Calculated mean nearest-neighbour distance and work function for films with (111) faces

Below are mean nearest-neighbour distance and work function for 14 films with (111) faces. All values come from r2SCAN calculations run in the unnamed code.

```
crystal	crystal structure	film	mean nearest-neighbour distance (Å)	work function (eV)
Mg2Sc6O(111)	Fm-3m	5.2 Å	2.413	3.9
Sc6In2O(111)	Fm-3m	20.5 Å	2.429	3.9
Ag2Mo9(111)	–	10 Å, Ag at the surface	2.644	4.0
HfRh3(111)	Cu3Au type	9.0 Å	2.683	4.6
TiGa3(111)	Cu3Au type	11.4 Å	2.703	4.3
Pd(111)	fcc	11.4 Å	2.759	5.2
LiAl3(111)	Cu3Au type	16.3 Å	2.789	3.9
Al2Ag3(111)	–	12 Å, Al at the surface	2.833	4.3
Al3Sb2(111)	–	12 Å, Sb at the surface	2.851	4.1
In3Sn(111)	–	9 Å, Sn at the surface	3.054	4.3
In(111)	–	9 Å, In at the surface	3.189	4.1
Sn(111)	fcc	11.2 Å	3.273	4.2
NaPb3(111)	Cu3Au type	8.4 Å	3.373	3.7
Ac3La(111)	Cu3Au type	12.6 Å	3.732	3.0
```

Ac3La(111) and Mg2Sc6O(111) mark the two ends of the range in mean nearest-neighbour distance, with 3.732 Å and 2.413 Å. Work function and mean nearest-neighbour distance do not appear to be linked in any clear way here.